# Table of net spin moments per atom for crystals of space group P4/mmm

The table lists net spin moments per atom for 7 crystals of space group P4/mmm, calculated with LDA in FLEUR. Structures were relaxed beforehand with PBEsol. Unlike the other columns, mean atomic mass follows directly from the formula.

```
crystal    mean atomic mass (u)  net moment per atom (μB)
TiCrCN                       31                     0.000
Sr2MnFeO6                    38                     0.615
NbCrCN                       43                     0.000
NbFeSn2O6                    48                     0.245
MnCo3                        58                     1.894
Co2NiRu                      69                     0.633
GdIn5Rh                     119                     0.975
```

Where the mean atomic mass is higher, the net spin moment per atom is usually larger too. The trend breaks for NbCrCN and Sr2MnFeO6. Although the mean atomic mass of NbCrCN is higher, at 43 u against 38 u, its net spin moment per atom of 0.000 μB is smaller than the 0.615 μB of Sr2MnFeO6. These results say nothing about whether each crystal can be made. Some exist only on paper so far.